Crystals of two elements, calculated density, effective hole mass, band gap and volume per atom

We calculated the density, effective hole mass, band gap and volume per atom of 6 crystals of two elements with vdW-DF-cx, using VASP 6.6.1. The results are collected in the table.

| crystal | structure | density (g/cm³) | hole mass (mₑ) | band gap (eV) | volume per atom (Å³) |
|---|---|---|---|---|---|
| KN3 | R-3m | 1.653 | 2.364 | 4.3 | 20.4 |
| MgS | wurtzite | 2.060 | 0.670 | 3.4 | 22.7 |
| Li2Se | antifluorite | 2.822 | 0.592 | 3.0 | 18.2 |
| SiC | zinc blende | 3.194 | 0.495 | 1.3 | 10.4 |
| Na2Se3 | Cmc2_1 | 3.899 | 0.683 | 0.5 | 24.1 |
| ZnS | wurtzite | 4.150 | 0.430 | 2.2 | 19.5 |

The density and the effective hole mass mostly moved in opposite directions: where the density was higher, the effective hole mass was usually smaller. An exception to this was found in Na2Se3 compared with Li2Se: 3.899 g/cm³ against 2.822 g/cm³ for the density, which is higher for Na2Se3, but 0.683 mₑ against 0.592 mₑ for the effective hole mass, which is larger for Na2Se3. The effective hole mass was largest for KN3 (2.364 mₑ) and smallest for ZnS (0.430 mₑ).